The following table contains calculated values of the ionisation energy and minimum direct gap for 10 films with (11-20) faces. The calculations were performed in CP2K 2026.2 with PBE. Structural relaxation was carried out in advance with PBEsol, not with the method used for the values reported here.

```json
[
  {"crystal": "BN(11-20)", "crystal structure": "wurtzite", "film": "7.6 Å", "ionisation energy (eV)": 6.6, "minimum direct gap (eV)": 4.25},
  {"crystal": "NaNbO3(11-20)", "crystal structure": "R3c", "film": "11.0 Å", "ionisation energy (eV)": 6.6, "minimum direct gap (eV)": 2.54},
  {"crystal": "Sc2CO(11-20)", "crystal structure": "P-6m2", "film": "7.5 Å", "ionisation energy (eV)": 2.8, "minimum direct gap (eV)": 0.27},
  {"crystal": "Pb3TeSeS(11-20)", "crystal structure": "P3m1", "film": "6.5 Å", "ionisation energy (eV)": 4.5, "minimum direct gap (eV)": 0.81},
  {"crystal": "Ga2AsN(11-20)", "crystal structure": "R3m", "film": "5.4 Å", "ionisation energy (eV)": 4.9, "minimum direct gap (eV)": 0.57},
  {"crystal": "AlN(11-20)", "crystal structure": "P6_3/mmc", "film": "9.9 Å", "ionisation energy (eV)": 4.8, "minimum direct gap (eV)": 2.15},
  {"crystal": "B2PN(11-20)", "crystal structure": "P3m1", "film": "7.2 Å", "ionisation energy (eV)": 4.9, "minimum direct gap (eV)": 1.22},
  {"crystal": "Y2ScInN4(11-20)", "crystal structure": "R-3m", "film": "5.0 Å", "ionisation energy (eV)": 3.3, "minimum direct gap (eV)": 0.34},
  {"crystal": "HfSiC2(11-20)", "crystal structure": "P3m1", "film": "8.3 Å", "ionisation energy (eV)": 3.9, "minimum direct gap (eV)": 1.12},
  {"crystal": "Y2ScGaN4(11-20)", "crystal structure": "R3m", "film": "8.2 Å", "ionisation energy (eV)": 3.1, "minimum direct gap (eV)": 0.75}
]
```

A mean ionisation energy of 3.1 eV is obtained for the 3 crystals that contain scandium, against 5.2 eV for all others. In general, crystals with a higher ionisation energy also have a larger minimum direct gap, although the relation is not strict. One exception is Ga2AsN(11-20), compared with HfSiC2(11-20). Although the ionisation energy of Ga2AsN(11-20) is higher (4.9 eV against 3.9 eV), its minimum direct gap (0.57 eV) is smaller than that of HfSiC2(11-20) (1.12 eV).